The table below lists the minimum optical phonon frequency, bulk modulus and transverse speed of sound of 12 crystals that contain germanium, all calculated with PET-OMat-S in UPET.

| crystal | structure | min. optical phonon at Γ (cm⁻¹) | bulk modulus (GPa) | transverse speed of sound (km/s) |
|---|---|---|---|---|
| Au2GeTe3 | Imm2 | 21.7 | 46.7 | 1.3 |
| Pt4GeSe5 | R-3m | -51.2 | 106.7 | 1.6 |
| TiIrGe2 | Pmn2_1 | 67.8 | 140.2 | 2.0 |
| Pt2Ir2SiGe3 | Pm | 59.4 | 165.6 | 2.3 |
| Ni6SiGe2 | P-6 | 89.0 | 174.8 | 2.8 |
| Si8GeSn3 | Cm | 21.8 | 54.3 | 2.8 |
| ZrNiGe | P6_3mc | 133.4 | 139.6 | 3.3 |
| Ni2Ru2Si3Ge | Pm | 117.2 | 174.5 | 3.3 |
| Si10GePb | Cm | 51.2 | 75.4 | 3.7 |
| Hf2SiGeO8 | Cmm2 | 76.8 | 211.9 | 4.0 |
| VGeN2 | R-3m | -88.7 | 118.9 | 4.2 |
| TiSi4GeN8 | I-4 | 142.4 | 219.0 | 5.4 |

There is a general tendency for the minimum optical phonon frequency to be higher where the bulk modulus is higher. A counterexample is provided by Hf2SiGeO8 and ZrNiGe. With a bulk modulus of 211.9 GPa, Hf2SiGeO8 lies above ZrNiGe at 139.6 GPa, but its minimum optical phonon frequency, at 76.8 cm⁻¹, is lower than the 133.4 cm⁻¹ found for ZrNiGe.

Readers new to such tables should know that negative entries stand for imaginary frequencies. An imaginary frequency means the structure is not stable in the form given.